Values of maximum shift of a host atom and gap between filled and empty levels calculated for point defects in crystals that contain molybdenum

Calculated values of maximum shift of a host atom and gap between filled and empty levels for 10 point defects in crystals that contain molybdenum are collected in the table. All calculations used GFN1-xTB and were run in tblite.

```
crystal    crystal structure                                                                  defect  max. shift of a host atom (Å)  gap between filled and empty levels (eV)
WMo3Se8                 Pmm2                        W-on-Mo antisite (site 1 of 3), cell of 24 atoms                          0.041                                       1.2
W3MoSe5S3               P3m1                              Se vacancy (site 5 of 5), cell of 35 atoms                          0.169                                       0.4
WMoSeS3                 P3m1                                      Mo-on-W antisite, cell of 24 atoms                          0.027                                       1.4
W2MoS6                     –               S vacancy (next to 2 Mo and 1 W), sheet, cell of 26 atoms                          0.165                                       1.1
W3MoSe6S2               P3m1                        Mo-on-W antisite (site 3 of 3), cell of 36 atoms                          0.031                                       0.7
WMoSe2S2               P-6m2                                       Se interstitial, cell of 25 atoms                          0.942                                       0.2
WMoSe3S                   Cm                                       Se interstitial, cell of 25 atoms                          0.984                                       0.6
W3MoSe8                P-6m2                              Se vacancy (site 1 of 4), cell of 35 atoms                          0.195                                       0.5
W3MoSe4S4               Pmm2                     Se vacancy (next to 1 Mo and 2 W), cell of 23 atoms                          0.155                                       0.6
MoSe2               P6_3/mmc  Se vacancy, +3.6% biaxial strain in the (0001) plane, cell of 23 atoms                          0.401                                       0.2
```

Ordered by maximum shift of a host atom, the crystals fall roughly into the reverse order of gap between filled and empty levels. The trend does not hold for the Se interstitial in WMoSe3S relative to the Se vacancy in W3MoSe5S3. The maximum shift of a host atom is larger for the Se interstitial in WMoSe3S (0.984 Å) than for the Se vacancy in W3MoSe5S3 (0.169 Å), while the gap between filled and empty levels is larger for the Se interstitial in WMoSe3S (0.6 eV) than for the Se vacancy in W3MoSe5S3 (0.4 eV). The Se interstitial in WMoSe3S has the largest maximum shift of a host atom in the table, at 0.984 Å, and the Mo-on-W antisite in WMoSeS3 the smallest, at 0.027 Å.